The table below lists the mean nearest-neighbour distance and band gap of 6 crystals that contain bismuth. All values were calculated with PBE+D3(BJ) in Quantum ESPRESSO.

<table>
<tr><th>crystal</th><th>mean nearest-neighbour distance (Å)</th><th>band gap (eV)</th></tr>
<tr><td>BiI3 (P-31m)</td><td>3.094</td><td>2.2</td></tr>
<tr><td>Bi2Te2Se (R3m)</td><td>3.025</td><td>0.4</td></tr>
<tr><td>Bi3TeSe2 (P-3m1)</td><td>2.970</td><td>0.0</td></tr>
<tr><td>Bi3Te2S (P-3m1)</td><td>2.991</td><td>0.0</td></tr>
<tr><td>BiAsTe (P3m1)</td><td>2.903</td><td>0.0</td></tr>
<tr><td>Bi5SbTe5Se (P3m1)</td><td>3.067</td><td>0.0</td></tr>
</table>

The mean nearest-neighbour distance ranges from 2.903 Å for BiAsTe to 3.094 Å for BiI3. In general, the band gap tends to be larger where the mean nearest-neighbour distance is larger. This is a tendency, not a strict rule. The trend does not hold everywhere. Compared with Bi2Te2Se, Bi5SbTe5Se has a larger mean nearest-neighbour distance (3.067 Å against 3.025 Å), but its band gap is smaller (0.0 eV against 0.4 eV).